**Table of mean nearest-neighbour distance and surface energy: films that contain phosphorus**

Listed below are mean nearest-neighbour distance and surface energy of 17 films that contain phosphorus. All values were calculated with PET-OMAD-S using UPET 0.3.1.

```
crystal         crystal structure    film  mean nearest-neighbour distance (Å)  surface energy (J/m²)
AlInSbP(11-20)                R3m   4.2 Å                                2.455                  0.426
GeSnPCl(11-20)                R3m   5.9 Å                                2.478                  0.473
CdSnAsP(11-20)                R3m   6.4 Å                                2.548                  0.490
CdSnP2(11-20)                P3m1   8.3 Å                                2.477                  0.503
Ga3SbP2(11-20)               P3m1   4.0 Å                                2.348                  0.540
Ga2InAs2P(100)               Imm2   4.1 Å                                2.388                  0.562
ZnSnAsP(11-20)                R3m   8.3 Å                                2.431                  0.620
Mg3P2(0001)                 P-3m1  13.0 Å                                2.559                  0.727
GaIn2P3(010)                 Imm2   6.1 Å                                2.443                  0.791
AlBP2(11-20)                 P3m1   7.0 Å                                2.039                  0.795
AlGa3AsP3(010)                 Cm   7.9 Å                                2.346                  0.833
ScPO4(110)               I4_1/amd   4.7 Å                                1.643                  0.858
Al2InP3(010)                 Imm2  12.0 Å                                2.373                  0.997
Ru2P(010)                    Pnma   7.7 Å                                2.309                  2.377
NbP(11-20)                WC type   9.9 Å                                2.487                  2.425
Nb4As3P(010)                   Cm   8.5 Å                                2.513                  2.452
TaNb2P3(010)                   Cc   7.0 Å                                2.448                  2.519
```

In these data, surface energy does not follow mean nearest-neighbour distance in any clear way.